Crystals of the NiAs type that contain sulfur: lattice parameter c and minimum optical phonon frequency

What follows is a table of 7 crystals of the NiAs type that contain sulfur together with their lattice parameter c and minimum optical phonon frequency. The values are not measured but calculated, using MACE-MPA-0 as implemented in MACE 0.3.16.

```
crystal   c (Å)  min. optical phonon at Γ (cm⁻¹)
TaS      6.6185                            109.2
FeS      5.2291                            -30.0
TiS      6.4159                            199.2
NbS      6.7041                            126.3
ZrS      6.9759                            150.3
PdS      5.5813                             60.4
NiS      5.2991                             72.3
```

A tendency can be seen between the two properties, in that a higher minimum optical phonon frequency usually comes with a larger lattice parameter c. The tendency does not hold everywhere. Compared with NbS, TiS has the higher minimum optical phonon frequency (199.2 cm⁻¹ against 126.3 cm⁻¹) but a lattice parameter c that is smaller, 6.4159 Å against 6.7041 Å. Among these crystals the minimum optical phonon frequency is highest for TiS, at 199.2 cm⁻¹, and lowest for FeS, at -30.0 cm⁻¹.

Negative values in the phonon table are to be read as imaginary frequencies, which signal that the structure in this form does not correspond to a stable arrangement.